**Density and mean nearest-neighbour distance in a set of crystals of space group Pm**

Here we have calculated the density and mean nearest-neighbour distance for 14 crystals of space group Pm, using PBEsol as the method and VASP as the program, and collected the results in a table.

```json
[
  {"crystal": "Cs2Rb2NCl", "density (g/cm³)": 3.672, "mean nearest-neighbour distance (Å)": 2.90},
  {"crystal": "CuSnBi2", "density (g/cm³)": 9.761, "mean nearest-neighbour distance (Å)": 2.85},
  {"crystal": "BaSrAl2As2", "density (g/cm³)": 4.395, "mean nearest-neighbour distance (Å)": 2.77},
  {"crystal": "Na8Tl2Br2Cl7F", "density (g/cm³)": 3.608, "mean nearest-neighbour distance (Å)": 2.76},
  {"crystal": "Mg7ZnCd2Te10", "density (g/cm³)": 4.369, "mean nearest-neighbour distance (Å)": 2.76},
  {"crystal": "HgPb3SeS3", "density (g/cm³)": 6.765, "mean nearest-neighbour distance (Å)": 2.72},
  {"crystal": "Zr4GeP7", "density (g/cm³)": 5.495, "mean nearest-neighbour distance (Å)": 2.59},
  {"crystal": "ZrTi3Si2Ge2", "density (g/cm³)": 5.731, "mean nearest-neighbour distance (Å)": 2.53},
  {"crystal": "Al10Cu3PtRh", "density (g/cm³)": 5.118, "mean nearest-neighbour distance (Å)": 2.51},
  {"crystal": "Al4SbAs2P", "density (g/cm³)": 3.596, "mean nearest-neighbour distance (Å)": 2.44},
  {"crystal": "MgZnCd2TeS3", "density (g/cm³)": 4.477, "mean nearest-neighbour distance (Å)": 2.44},
  {"crystal": "Fe3Co4Pd", "density (g/cm³)": 9.291, "mean nearest-neighbour distance (Å)": 2.40},
  {"crystal": "Mg2ZnHgS4", "density (g/cm³)": 4.117, "mean nearest-neighbour distance (Å)": 2.39},
  {"crystal": "Sc2Zn2AlGaO8", "density (g/cm³)": 4.790, "mean nearest-neighbour distance (Å)": 1.94}
]
```

Knowing the mean nearest-neighbour distance of a crystal in this table does not tell us much about its density, since the two show no clear relation here. If we sort the table by mean nearest-neighbour distance, Cs2Rb2NCl comes out on top with 2.90 Å, and Sc2Zn2AlGaO8 sits at the bottom with 1.94 Å.